The table below lists the calculated Young's modulus, elastic constant C33 and mean nearest-neighbour distance of 13 crystals of space group R3. All values were obtained with PET-MAD-S 1.6 in UPET 0.3.1.

<table>
<tr><th>crystal</th><th>Young's modulus (GPa)</th><th>C33 (GPa)</th><th>mean nearest-neighbour distance (Å)</th></tr>
<tr><td>Ru4SiSn3</td><td>170.4</td><td>262.75</td><td>2.51</td></tr>
<tr><td>Na2VBiO6</td><td>95.4</td><td>93.11</td><td>1.99</td></tr>
<tr><td>CuPdSn2</td><td>66.2</td><td>148.28</td><td>2.64</td></tr>
<tr><td>Ru4SiPb3</td><td>111.9</td><td>225.12</td><td>2.51</td></tr>
<tr><td>Zr3Ge3N8</td><td>179.4</td><td>280.66</td><td>1.89</td></tr>
<tr><td>Li3SI</td><td>35.2</td><td>45.04</td><td>2.52</td></tr>
<tr><td>Mg3Zn3Se2S4</td><td>63.4</td><td>105.22</td><td>2.39</td></tr>
<tr><td>LuGaO3</td><td>171.5</td><td>219.05</td><td>2.01</td></tr>
<tr><td>GaInO3</td><td>197.0</td><td>223.81</td><td>2.00</td></tr>
<tr><td>Mg2VBO6</td><td>189.7</td><td>249.47</td><td>1.64</td></tr>
<tr><td>K6NbAsSe8</td><td>16.1</td><td>28.04</td><td>2.72</td></tr>
<tr><td>SiGe</td><td>128.4</td><td>113.65</td><td>2.41</td></tr>
<tr><td>LuAl2GaS6</td><td>90.4</td><td>140.83</td><td>2.41</td></tr>
</table>

Of all the entries, K6NbAsSe8 reaches the largest mean nearest-neighbour distance, 2.72 Å, whereas Mg2VBO6 shows the smallest, 1.64 Å. There is a broad tendency for the mean nearest-neighbour distance to be smaller in crystals whose Young's modulus is higher. An exception is Ru4SiSn3: its Young's modulus is higher than that of Mg3Zn3Se2S4 (170.4 GPa against 63.4 GPa), yet its mean nearest-neighbour distance is larger (2.51 Å against 2.39 Å).